Mean nearest-neighbour distance and surface energy in a set of films that contain indium

The table below lists the mean nearest-neighbour distance and surface energy of 13 films that contain indium, all calculated with PET-MAD-S 1.6 in UPET 0.3.1.

| crystal | crystal structure | film | mean nearest-neighbour distance (Å) | surface energy (J/m²) |
|---|---|---|---|---|
| InGaZnO4(11-20) | R3m | 8.3 Å | 1.9402 | 1.3 |
| Y2ScInN4(010) | Cm | 6.8 Å | 2.1424 | 2.2 |
| Al2InP3(100) | Imm2 | 7.9 Å | 2.3685 | 0.9 |
| Ga2In3As2P3(010) | Imm2 | 4.1 Å | 2.4184 | 0.6 |
| Ga2InAs3(11-20) | P3m1 | 6.2 Å | 2.4735 | 0.6 |
| Ga3InSb2As2(11-20) | P3m1 | 8.6 Å | 2.5220 | 0.4 |
| Al2In3As5(11-20) | R3m | 6.3 Å | 2.5316 | 0.7 |
| InAlSb2(11-20) | R3m | 6.7 Å | 2.6933 | 0.6 |
| GaInSe2(110) | P4/mmm | 11.3 Å | 2.7262 | 0.3 |
| InAu3Sb2(100) | I4/mmm | 7.9 Å | 2.7560 | 0.6 |
| InAs(001) | rock salt | 14.1 Å | 2.7854 | 0.4 |
| InCl(001) | Cmcm | 11.2 Å | 2.8159 | 0.2 |
| InSb(110) | zinc blende | 14.1 Å | 2.8160 | 0.5 |

InSb(110) has the largest mean nearest-neighbour distance here, 2.8160 Å, while InGaZnO4(11-20) has the smallest mean nearest-neighbour distance, 1.9402 Å. As a rule of thumb for this table, the surface energy is lower in crystals whose mean nearest-neighbour distance is larger. Not every pair fits. InAu3Sb2(100) has a mean nearest-neighbour distance of 2.7560 Å and Ga3InSb2As2(11-20) one of 2.5220 Å, so the mean nearest-neighbour distance of InAu3Sb2(100) is larger, but the surface energy of InAu3Sb2(100) is higher: 0.6 J/m², compared with 0.4 J/m² for Ga3InSb2As2(11-20). InSb(110) and GaInSe2(110) are another exception: InSb(110) has the larger mean nearest-neighbour distance (2.8160 Å against 2.7262 Å), yet its surface energy is higher, at 0.5 J/m² compared with 0.3 J/m².